Computed maximum shift of a host atom, outward shift of the neighbours and gap between filled and empty levels across oxygen vacancies in crystals that contain oxygen

Here you will find 9 oxygen vacancies in crystals that contain oxygen with their maximum shift of a host atom, outward shift of the neighbours and gap between filled and empty levels, each value calculated using PBEsol as implemented in Quantum ESPRESSO 7.5.

```
crystal     crystal structure                                     defect  max. shift of a host atom (Å)  mean outward shift of neighbours (Å)  gap between filled and empty levels (eV)
MgZnO2                   P3m1  O vacancy (site 5 of 6), cell of 47 atoms                            0.3                                  -0.2                                     1.420
Ba3TiFe2O9              P-3m1  O vacancy (site 2 of 3), cell of 29 atoms                            0.2                                   0.2                                     0.000
Al2Ga2GeO8                 Cm  O vacancy (site 4 of 8), cell of 25 atoms                            0.4                                  -0.1                                     2.867
La5YO9                     Cm  O vacancy (site 9 of 9), cell of 29 atoms                            0.1                                   0.0                                     0.506
Bi2SeO2                I4/mmm                O vacancy, cell of 24 atoms                            0.0                                   0.0                                     0.570
ZnCd5O6                 P-3m1  O vacancy (site 1 of 3), cell of 35 atoms                            0.1                                  -0.1                                     0.000
SrTi2PbO6                Amm2  O vacancy (site 2 of 4), cell of 29 atoms                            0.2                                   0.1                                     0.102
ZrSi3O8                    P3  O vacancy (site 4 of 4), cell of 35 atoms                            0.3                                  -0.3                                     3.343
Ta2O5                    Cmmm  O vacancy (site 3 of 3), cell of 27 atoms                            0.2                                  -0.2                                     0.883
```

Crystals with a larger outward shift of the neighbours tend to have a smaller gap between filled and empty levels, though the trend has exceptions. The O vacancy in Al2Ga2GeO8 runs against this trend. Its outward shift of the neighbours is larger than that of the O vacancy in Ta2O5 (-0.1 Å against -0.2 Å), yet its gap between filled and empty levels is larger (2.867 eV against 0.883 eV).